Longitudinal speed of sound and Young's modulus of crystals of two elements

For 13 crystals of two elements, we collect here the longitudinal speed of sound and Young's modulus as obtained from PBEsol calculations carried out in the unnamed plane-wave code. The mean atomic mass simply reflects the formula of each crystal and is not a calculated result.

| crystal | longitudinal speed of sound (km/s) | mean atomic mass (u) | Young's modulus (GPa) |
|---|---|---|---|
| LaSc7 (P-6m2) | 4.79 | 56.70 | 70 |
| Sc2Se3 (C2/m) | 4.49 | 65.37 | 71 |
| Sn5C3 (P-43m) | 4.57 | 78.70 | 93 |
| PtSe2 (Pa-3) | 4.22 | 117.67 | 104 |
| ZrO2 (I4_1/amd) | 6.97 | 41.07 | 106 |
| VAu3 (P4/mmm) | 3.70 | 160.46 | 122 |
| NiSe2 (Pa-3) | 4.91 | 72.21 | 128 |
| ZrW (Cmmm) | 4.40 | 137.53 | 135 |
| Ta6Nb (R-3) | 4.29 | 168.37 | 177 |
| Nb3Bi (Pm-3n) | 5.00 | 121.92 | 192 |
| Ni7Au (Fm-3m) | 5.54 | 75.98 | 243 |
| HfN (WC type) | 5.75 | 96.25 | 370 |
| SiC (NiAs type) | 11.18 | 20.05 | 437 |

At one end of the range stands SiC, with a longitudinal speed of sound of 11.18 km/s, and at the other VAu3, with 3.70 km/s. On the whole, the mean atomic mass is lower where the longitudinal speed of sound is higher, although the trend is not strict. An example of an exception is provided by Nb3Bi and Sc2Se3. The longitudinal speed of sound is higher for Nb3Bi (5.00 km/s) than for Sc2Se3 (4.49 km/s), but the mean atomic mass is higher for Nb3Bi, at 121.92 u against 65.37 u.